## Calculated shear modulus, minimum optical phonon frequency and bulk modulus of crystals that contain neodymium

The table lists the shear modulus, minimum optical phonon frequency and bulk modulus of 11 crystals that contain neodymium. All values were calculated with PET-OMat-S in UPET.

```json
[
  {"crystal": "RbNdMgHg", "structure": "F-43m", "shear modulus (GPa)": 9.54, "min. optical phonon at Γ (cm⁻¹)": 42, "bulk modulus (GPa)": 22},
  {"crystal": "NdFeS3", "structure": "cubic perovskite", "shear modulus (GPa)": 20.53, "min. optical phonon at Γ (cm⁻¹)": -144, "bulk modulus (GPa)": 86},
  {"crystal": "Nd2Zn3Tl3", "structure": "Pmmm", "shear modulus (GPa)": 21.73, "min. optical phonon at Γ (cm⁻¹)": 33, "bulk modulus (GPa)": 50},
  {"crystal": "LiNd2AgBi4", "structure": "P-4m2", "shear modulus (GPa)": 25.18, "min. optical phonon at Γ (cm⁻¹)": 39, "bulk modulus (GPa)": 49},
  {"crystal": "LaNdH6", "structure": "R-3m", "shear modulus (GPa)": 30.93, "min. optical phonon at Γ (cm⁻¹)": 56, "bulk modulus (GPa)": 79},
  {"crystal": "NdMo6Te8", "structure": "R-3", "shear modulus (GPa)": 31.23, "min. optical phonon at Γ (cm⁻¹)": 33, "bulk modulus (GPa)": 57},
  {"crystal": "Nd2GaAu2Bi", "structure": "P-6m2", "shear modulus (GPa)": 31.60, "min. optical phonon at Γ (cm⁻¹)": -75, "bulk modulus (GPa)": 67},
  {"crystal": "NdIrGe3", "structure": "I4mm", "shear modulus (GPa)": 38.35, "min. optical phonon at Γ (cm⁻¹)": 75, "bulk modulus (GPa)": 98},
  {"crystal": "NdCoB2", "structure": "Pmn2_1", "shear modulus (GPa)": 46.61, "min. optical phonon at Γ (cm⁻¹)": 34, "bulk modulus (GPa)": 122},
  {"crystal": "LaNdAl2Si2", "structure": "Imm2", "shear modulus (GPa)": 52.99, "min. optical phonon at Γ (cm⁻¹)": 100, "bulk modulus (GPa)": 80},
  {"crystal": "NdNiO3", "structure": "cubic perovskite", "shear modulus (GPa)": 93.25, "min. optical phonon at Γ (cm⁻¹)": 47, "bulk modulus (GPa)": 163}
]
```

In most cases, where the shear modulus is higher, the bulk modulus is higher. The trend fails for NdMo6Te8 against NdFeS3. Shear modulus: 31.23 GPa and 20.53 GPa. Bulk modulus: 57 GPa and 86 GPa. The bulk modulus of NdMo6Te8 is lower despite the higher shear modulus. Top of the range in bulk modulus: NdNiO3, 163 GPa. Bottom: RbNdMgHg, 22 GPa. The minus sign on a frequency marks it as imaginary. One imaginary frequency is enough to show that the structure is unstable in this form.